### Calculated work function and surface energy for films with (100) faces

For 11 films with (100) faces, the table gives the work function and surface energy as calculated with PBEsol in GPAW 26.7.0.

| crystal | crystal structure | film | work function (eV) | surface energy (J/m²) |
|---|---|---|---|---|
| FeCo(100) | Cmmm | 4.2 Å | 4.08 | 2.98 |
| Li2Au5(100) | C2/m | 4.7 Å | 4.93 | 0.88 |
| RuP2(100) | Pnnm | 5.1 Å | 4.93 | 2.67 |
| Cs2NbCuSe4(100) | Fddd | 7.2 Å | 3.76 | 0.86 |
| FeB2(100) | Pnma | 7.2 Å | 5.35 | 3.13 |
| ZrGe(100) | NiAs type | 3.8 Å | 4.39 | 1.46 |
| Au3Bi(100) | Pmmn | 6.8 Å | 4.45 | 1.24 |
| TiW(100) | Cmmm | 11.0 Å | 3.91 | 2.89 |
| In2Te5(100) | I4/m | 4.0 Å | 5.57 | 0.37 |
| NiPdSn2(100) | Pmn2_1 | 7.7 Å | 4.45 | 1.30 |
| FeS2(100) | Pnnm | 8.8 Å | 4.76 | 2.15 |

- No clear trend connects work function with surface energy in this table.
- The surface energy averages 2.75 J/m² among the 3 crystals that contain iron and 1.46 J/m² among the rest.
- At 3.13 J/m², the surface energy of FeB2(100) is the highest in the table. At 0.37 J/m², that of In2Te5(100) is the lowest.